## Calculated Young's modulus and Debye temperature of crystals of space group P-4m2

Calculations with SevenNet-l3i5 in SevenNet give the Young's modulus and Debye temperature of the 19 crystals of space group P-4m2 listed in the table below.

| crystal | Young's modulus (GPa) | elastic Debye temperature (K) |
|---|---|---|
| TiAlAs2 | 37 | 214.65 |
| LiInSe2 | 37 | 201.50 |
| Al3AgAs2Se2 | 42 | 219.18 |
| Na4InBH8Cl2O8 | 42 | 373.43 |
| Li3Mg2In2Ni | 45 | 256.15 |
| In3AgAs2Se2 | 46 | 194.41 |
| ZnCuO2 | 53 | 269.40 |
| In2AsN | 56 | 220.79 |
| CdSnP2 | 65 | 260.15 |
| SiGe2Sn | 66 | 257.58 |
| GaInAs2 | 67 | 247.46 |
| AlInAs2 | 67 | 265.60 |
| Y2NiPtSb2 | 94 | 243.59 |
| Y2O3 | 108 | 389.73 |
| Nb6InSn | 113 | 274.06 |
| Si3Ge | 113 | 454.57 |
| Lu2O3 | 117 | 300.31 |
| Si2GeC | 120 | 464.18 |
| MnCoNi3Pd3 | 175 | 368.91 |

The Debye temperature tends to follow the Young's modulus. Crystals whose Young's modulus is higher mostly show a higher Debye temperature, though not in every case. Compare Y2NiPtSb2 with Na4InBH8Cl2O8. The Young's modulus is 94 GPa for Y2NiPtSb2 and 42 GPa for Na4InBH8Cl2O8, so that of Y2NiPtSb2 is higher. Even so, the Debye temperature of Y2NiPtSb2, 243.59 K, is lower than that of Na4InBH8Cl2O8, 373.43 K. Among the 3 crystals that contain selenium, the mean Young's modulus is 42 GPa. The remaining crystals have a mean of 84 GPa.

These calculations do not tell us whether every crystal listed can be made. Some of them have so far existed only on paper.